We calculated formation energy and density of states near the Fermi level for 13 crystals of two elements. The method was WC. The program was SIESTA 5.4.2. The results are listed below.

| crystal | structure | formation energy (eV/atom) | DOS within 0.2 eV of the Fermi level (states/eV per atom) |
|---|---|---|---|
| BP | WC type | 0.745 | 0.31 |
| La2Sb | I4/mmm | -0.911 | 1.38 |
| V2S5 | I4/mmm | -0.428 | 0.65 |
| NiRu3 | P-6m2 | 0.066 | 0.98 |
| TiMo4 | Fmmm | -0.062 | 0.81 |
| NaS | CsCl type | -0.630 | 0.88 |
| Cu3Se2 | P4mm | -0.036 | 0.50 |
| FeB4 | Pnnm | -0.227 | 0.32 |
| NiMo | WC type | 0.143 | 0.97 |
| Hf6O | P-31m | -0.855 | 0.51 |
| LuS | rock salt | -2.052 | 0.40 |
| MoP | rock salt | -0.062 | 1.22 |
| Al5Mo | R32 | -0.229 | 0.27 |

The formation energies and the densities of states near the Fermi level in this table are not clearly related. The density of states near the Fermi level ranges from 0.27 states/eV per atom for Al5Mo to 1.38 states/eV per atom for La2Sb.